Calculations with PET-OMat-S, carried out in UPET 0.3.1, yielded the bulk modulus, maximum zone-centre phonon frequency without LO shift, minimum optical phonon frequency and Young's modulus of the 8 crystals of space group Amm2 that contain nickel shown in the table.

| crystal | bulk modulus (GPa) | max. phonon at Γ, no LO shift (cm⁻¹) | min. optical phonon at Γ (cm⁻¹) | Young's modulus (GPa) |
|---|---|---|---|---|
| Ni2Ir4Ge3 | 213.6 | 267 | 45.05 | 114.68 |
| Co4NiPd3 | 175.5 | 252 | 84.19 | 190.66 |
| Ni5AuSn2 | 154.7 | 235 | 63.19 | 140.07 |
| Zr2NiPt | 150.3 | 186 | 115.40 | 117.45 |
| Zr2HfNi3 | 141.3 | 227 | 70.25 | 109.72 |
| Mn2Fe2Ni3Pt | 138.2 | 283 | 106.15 | 164.40 |
| Hf2NiCu | 136.4 | 213 | 94.27 | 107.53 |
| ZrMnNi2 | 126.4 | 255 | 119.95 | 102.85 |

As a rule, crystals whose bulk modulus is higher have a lower minimum optical phonon frequency. One departure is seen for Zr2NiPt, whose bulk modulus of 150.3 GPa is higher than the 136.4 GPa of Hf2NiCu, while its minimum optical phonon frequency of 115.40 cm⁻¹ is higher than the 94.27 cm⁻¹ of Hf2NiCu.

Averaged over the 3 crystals that contain zirconium, the minimum optical phonon frequency is 101.87 cm⁻¹, compared with 78.57 cm⁻¹ for the rest of the table. The minimum optical phonon frequency ranges from 45.05 cm⁻¹ for Ni2Ir4Ge3 to 119.95 cm⁻¹ for ZrMnNi2.